**Computed shear modulus, volume per atom, bulk modulus and density of elemental crystals**

Below are the shear modulus, volume per atom, bulk modulus and density of 17 elemental crystals, all calculated with SevenNet-0 in SevenNet 0.13.0.

| crystal | structure | shear modulus (GPa) | volume per atom (Å³) | bulk modulus (GPa) | density (g/cm³) |
|---|---|---|---|---|---|
| Li | bcc | 5 | 20.144 | 17.67 | 0.6 |
| Al | hcp | 22 | 16.457 | 77.13 | 2.7 |
| Ti | hcp | 9 | 17.409 | 98.87 | 4.6 |
| Fe | hcp | 70 | 10.254 | 171.87 | 9.0 |
| Co | hcp | 65 | 10.780 | 77.01 | 9.1 |
| Pt | hcp | 45 | 15.736 | 251.38 | 20.6 |
| Te | Pm-3m | 6 | 32.736 | 49.06 | 6.5 |
| Pd | fcc | 45 | 15.469 | 164.13 | 11.4 |
| Bi | Pm-3m | 20 | 35.267 | 43.02 | 9.8 |
| Al | P6_3/mmc | 23 | 16.456 | 79.06 | 2.7 |
| Mn | fcc | 45 | 10.796 | 253.30 | 8.5 |
| Ti | bcc | 7 | 17.196 | 93.46 | 4.6 |
| Pd | hcp | 44 | 15.470 | 162.74 | 11.4 |
| Sb | Pm-3m | 24 | 29.983 | 45.52 | 6.7 |
| Sb | bcc | 7 | 27.094 | 49.76 | 7.5 |
| As | Pm-3m | 48 | 20.324 | 77.70 | 6.1 |
| Fe | bcc | 56 | 11.522 | 95.73 | 8.0 |

Crystals with a higher bulk modulus mostly have a smaller volume per atom, though not in every case. Ti (hcp) and Co go the other way. The bulk modulus is 98.87 GPa for Ti (hcp) and 77.01 GPa for Co, so higher for Ti (hcp), but the volume per atom of Ti (hcp) is larger, 17.409 Å³ against 10.780 Å³.